Crystals that contain aluminium and their calculated band gap, effective electron mass and effective hole mass

This table reports calculated band gap, effective electron mass and effective hole mass for 11 crystals that contain aluminium. The calculations used LAK in VASP 6.6.1. The crystal structures had been relaxed beforehand with PBEsol. Mean atomic masses were determined from the formulas and are not computed results.

```json
[
  {"crystal": "AlIn6As2P5", "structure": "R3m", "band gap (eV)": 1.36, "electron mass (mₑ)": 0.114, "mean atomic mass (u)": 73, "hole mass (mₑ)": 0.3},
  {"crystal": "ScAl2InO6", "structure": "P-3m1", "band gap (eV)": 3.90, "electron mass (mₑ)": 0.472, "mean atomic mass (u)": 31, "hole mass (mₑ)": 1.6},
  {"crystal": "Al2In5As6P", "structure": "Imm2", "band gap (eV)": 1.24, "electron mass (mₑ)": 0.086, "mean atomic mass (u)": 79, "hole mass (mₑ)": 0.2},
  {"crystal": "ScAl2GaN4", "structure": "P-42m", "band gap (eV)": 3.89, "electron mass (mₑ)": 0.479, "mean atomic mass (u)": 28, "hole mass (mₑ)": 2.1},
  {"crystal": "Y2ScAlN4", "structure": "C2/m", "band gap (eV)": 0.92, "electron mass (mₑ)": 0.302, "mean atomic mass (u)": 38, "hole mass (mₑ)": 0.5},
  {"crystal": "AlGa3P4", "structure": "R3m", "band gap (eV)": 2.26, "electron mass (mₑ)": 0.352, "mean atomic mass (u)": 45, "hole mass (mₑ)": 0.3},
  {"crystal": "Al2GeSnO6", "structure": "R3", "band gap (eV)": 1.93, "electron mass (mₑ)": 0.748, "mean atomic mass (u)": 34, "hole mass (mₑ)": 1.7},
  {"crystal": "AlGaO3", "structure": "Cm", "band gap (eV)": 4.27, "electron mass (mₑ)": 0.343, "mean atomic mass (u)": 29, "hole mass (mₑ)": 3.6},
  {"crystal": "Al6SbAs2P3", "structure": "C2", "band gap (eV)": 1.66, "electron mass (mₑ)": 0.303, "mean atomic mass (u)": 44, "hole mass (mₑ)": 0.3},
  {"crystal": "Al3In2SbAs4", "structure": "R3m", "band gap (eV)": 1.19, "electron mass (mₑ)": 0.113, "mean atomic mass (u)": 73, "hole mass (mₑ)": 0.2},
  {"crystal": "Al7BN8", "structure": "P3m1", "band gap (eV)": 4.76, "electron mass (mₑ)": 0.398, "mean atomic mass (u)": 19, "hole mass (mₑ)": 0.9}
]
```

- The effective electron mass of Al2GeSnO6, 0.748 mₑ, is the largest effective electron mass in the set. At the other end lies Al2In5As6P, with 0.086 mₑ.
- Crystals with a larger effective electron mass tend to have a larger effective hole mass.
- ScAl2InO6 and AlGaO3 depart from this tendency. ScAl2InO6 has the larger effective electron mass (0.472 mₑ against 0.343 mₑ), yet its effective hole mass (1.6 mₑ) is smaller than that of AlGaO3 (3.6 mₑ).
- A mean effective electron mass of 0.154 mₑ is found for the 4 crystals that contain arsenic, against 0.442 mₑ for the rest.